For 11 crystals that contain caesium, we calculated the band gaps with GLLB-SC, using GPAW, and the results are collected in the table below. The crystal structures used here had been relaxed beforehand with a different method, PBEsol. The mean atomic mass listed here is fixed by the formula and is therefore not an outcome of the calculations.

| crystal | structure | band gap (eV) | mean atomic mass (u) |
|---|---|---|---|
| Cs3KIBrCl2 | P4/mmm | 7.83 | 89.4 |
| CsCl | rock salt | 9.33 | 84.2 |
| CsAuCl3 | I4/mmm | 0.99 | 87.2 |
| CsPb2Cl5 | I4/mcm | 6.17 | 90.6 |
| Cs2Tl2I3Cl3 | R3m | 1.04 | 116.2 |
| Cs2AgSbCl6 | Fm-3m | 2.29 | 70.8 |
| Cs2AgAsBr6 | Fm-3m | 1.36 | 92.8 |
| Cs2RbKS6 | Cm | 2.95 | 58.3 |
| CsH | rock salt | 5.48 | 67.0 |
| Cs2CuBiCl6 | Fm-3m | 2.40 | 75.1 |
| Cs2NaInCl6 | Fm-3m | 5.94 | 61.6 |

Across these crystals, knowing the mean atomic mass says little about the band gap. The values of the band gap span from 0.99 eV, found for CsAuCl3, to 9.33 eV, found for CsCl.